The table lists the density of states near the Fermi level and Fermi velocity of 11 crystals of two elements, calculated with r2SCAN+rVV10 in the unnamed code. Prior to these calculations, all structures were relaxed with PBE. Unlike the other columns, the mean atomic mass is determined by the formula alone and was not calculated.

| crystal | mean atomic mass (u) | DOS within 0.2 eV of the Fermi level (states/eV per atom) | mean Fermi velocity (×10⁵ m/s) |
|---|---|---|---|
| CuPt2 (I4/mmm) | 151 | 1.125 | 3.727 |
| CuIr2 (I4/mmm) | 149 | 0.923 | 3.782 |
| ZrHf (WC type) | 135 | 0.761 | 3.681 |
| Ni3Ir (R-3m) | 92 | 1.175 | 3.193 |
| ScAg2 (I4/mmm) | 87 | 0.382 | 5.402 |
| CoRh (WC type) | 81 | 0.786 | 4.485 |
| Ni3Sb (R-3m) | 74 | 0.860 | 2.785 |
| Ni3Ru (R-3m) | 69 | 1.408 | 2.916 |
| Co2Cu (I4/mmm) | 60 | 0.752 | 4.284 |
| Ni2Cu (I4/mmm) | 60 | 1.060 | 2.827 |
| FeNi (P4/mmm) | 57 | 0.595 | 5.347 |

Among these crystals, ScAg2 has the highest Fermi velocity (5.402 ×10⁵ m/s) and Ni3Sb the lowest Fermi velocity (2.785 ×10⁵ m/s). A higher Fermi velocity is, for most entries, accompanied by a lower density of states near the Fermi level.

CuPt2 and Ni3Sb run counter to this tendency. With 3.727 ×10⁵ m/s, CuPt2 has a higher Fermi velocity than Ni3Sb with 2.785 ×10⁵ m/s, but a higher density of states near the Fermi level: 1.125 states/eV per atom compared with 0.860 states/eV per atom. The 5 crystals that contain nickel have a mean Fermi velocity of 3.414 ×10⁵ m/s, compared with 4.227 ×10⁵ m/s for the others.